Below are density, density of states near the Fermi level and volume per atom of 8 crystals that contain zirconium. None of the values is measured. They were computed in VASP 6.6.1 with r2SCAN. The mean atomic mass column needs no calculation. The formula alone fixes it.

| crystal | density (g/cm³) | DOS within 0.2 eV of the Fermi level (states/eV per atom) | volume per atom (Å³) | mean atomic mass (u) |
|---|---|---|---|---|
| CaLi2ZrAs4 (P4mm) | 4.839 | 0.316 | 19.083 | 55.61 |
| ZrTi2PdSi4 (Pm) | 5.409 | 0.418 | 15.570 | 50.71 |
| ZrTiNb2Si4 (Pmm2) | 5.640 | 0.453 | 16.092 | 54.66 |
| ZrTi2MoC4 (P2/m) | 6.319 | 0.368 | 10.871 | 41.37 |
| ZrGaNi (P-62m) | 7.825 | 0.348 | 15.537 | 73.21 |
| ZrHfC2 (R-3m) | 9.558 | 0.126 | 12.758 | 73.43 |
| ZrHf2TiN4 (C2/m) | 10.198 | 0.359 | 11.238 | 69.01 |
| ZrTaN2 (P-3m1) | 10.729 | 0.387 | 11.615 | 75.05 |

The trend is negative. A higher density usually comes with a smaller volume per atom. ZrHfC2 goes against this trend. Its density is higher than that of ZrTi2MoC4, 9.558 g/cm³ against 6.319 g/cm³. Yet its volume per atom is larger, 12.758 Å³ against 10.871 Å³. ZrHfC2 exceeds ZrTi2MoC4 in density. It does so with the larger volume per atom. The explanation is mean atomic mass: 73.43 u for ZrHfC2, 41.37 u for ZrTi2MoC4. Density is that mass divided by volume per atom. The volume per atom spans from 10.871 Å³ for ZrTi2MoC4 to 19.083 Å³ for CaLi2ZrAs4.